# Mean nearest-neighbour distance and density of crystals that contain arsenic

For 10 crystals that contain arsenic, the table gives the mean nearest-neighbour distance and density as PBE calculations in VASP yield them. The formula alone determines the mean atomic mass, so this column is not a calculated result. Volumes from PBE are usually slightly larger than measured ones, which makes the densities slightly too low.

```
crystal      structure  mean nearest-neighbour distance (Å)  density (g/cm³)  mean atomic mass (u)
TlAsF6             R-3                               1.9240            4.445                  49.2
Li2AsH2Cl         Pmm2                               1.9575            2.111                  21.0
Al4AsP2N           R3m                               2.2216            2.864                  32.4
GaIn3As2N2         R3m                               2.2830            5.850                  74.0
AlGaIn2AsP3         Cm                               2.4519            4.251                  61.8
NaFeNiAs2        I-4m2                               2.4988            5.431                  57.5
AlIn4As4P           Cm                               2.5882            4.886                  81.7
In7As2P5           R3m                               2.5960            4.809                  79.2
Cu6PtAs          Fm-3m                               2.6485           10.290                  81.4
Rb5Sr2As3       I4/mmm                               3.4984            3.409                  82.7
```

Crystals with a larger mean nearest-neighbour distance tend to have a higher mean atomic mass as well. Compare NaFeNiAs2 with GaIn3As2N2: the mean nearest-neighbour distance of NaFeNiAs2, 2.4988 Å, exceeds that of GaIn3As2N2, 2.2830 Å, yet the mean atomic mass of NaFeNiAs2, 57.5 u, is lower than the 74.0 u of GaIn3As2N2. TlAsF6 has the smallest mean nearest-neighbour distance of the set and Rb5Sr2As3 the largest, with 1.9240 Å and 3.4984 Å. For TlAsF6 the mean nearest-neighbour distance is 1.9240 Å and for Li2AsH2Cl it is 1.9575 Å, almost the same, but the mean atomic mass reaches 49.2 u and 21.0 u respectively.